# Calculated maximum atomic spin moments across crystals that contain fluorine

The table lists the maximum atomic spin moments of 9 crystals that contain fluorine, which we calculate with LDA in Quantum ESPRESSO 7.5. We take the crystal structures as relaxed with r2SCAN and do not relax them again. The column for mean atomic mass follows directly from each formula and involves no calculation of the crystal.

```
crystal	structure	max. spin moment of an atom (μB)	mean atomic mass (u)
NaVMnF6	P4_2nm	4.1	26.98
Cs2CoF6	Fm-3m	3.1	48.75
Mg4Zn2CoNiF16	P-1	2.5	27.07
Mg2ZnCoF8	P-1	2.5	27.08
VCrF6	R-3	2.4	27.12
CrF3	R-3c	2.4	27.25
Mg2ZnNiF8	P-1	1.6	27.06
VF3	R-3c	1.5	26.98
RbNiF3	cubic perovskite	1.4	40.23
```

Sorting by the maximum atomic spin moment leaves the mean atomic mass without any clear pattern. The maximum atomic spin moment reaches its maximum for NaVMnF6 (4.1 μB) and its minimum for RbNiF3 (1.4 μB).